Point defects in crystals that contain silicon: calculated distance to the site's neighbours and maximum gap near the Fermi level

This table collects the calculated distance to the site's neighbours and maximum gap near the Fermi level of 10 point defects in crystals that contain silicon. Tblite serves for all calculations, which use GFN1-xTB.

```
crystal	crystal structure	defect	mean distance to neighbours (Å)	max. gap near the Fermi level (eV)
Si3Ge4	R3m	Sn-doped, cell of 42 atoms	2.6447	0.251
SiGe	zinc blende	Sb-doped, cell of 32 atoms	2.6426	0.258
Si3Ge	R3m	P-doped, +4.5% biaxial strain in the (0001) plane, cell of 28 atoms	2.5044	0.269
Si	I4_1/amd	Ga-doped, +1% biaxial strain in the (001) plane, cell of 54 atoms	2.5006	0.276
Si4Ge5Sn	Imm2	P-doped, cell of 30 atoms	2.4045	0.266
SiGe5	Imm2	B-doped, +1% biaxial strain in the (001) plane, cell of 30 atoms	2.1735	0.214
Si4SnC5	R3m	Sb-doped, cell of 70 atoms	2.1348	1.736
Si5SnC6	Cm	Ge-doped, cell of 36 atoms	2.0311	2.595
Si7SnC8	R3m	4.17% B	2.0148	1.638
SiC	wurtzite	B-doped, +1.5% biaxial strain in the (0001) plane, cell of 36 atoms	2.0047	2.238
```

The largest distance to the site's neighbours belongs to Sn-doped Si3Ge4 (2.6447 Å) and the smallest distance to the site's neighbours to B-doped SiC (2.0047 Å). A larger maximum gap near the Fermi level mostly goes with a smaller distance to the site's neighbours in this set. The trend does not hold for P-doped Si3Ge and B-doped SiGe5. Although the maximum gap near the Fermi level of P-doped Si3Ge is larger (0.269 eV against 0.214 eV), its distance to the site's neighbours is larger (2.5044 Å against 2.1735 Å).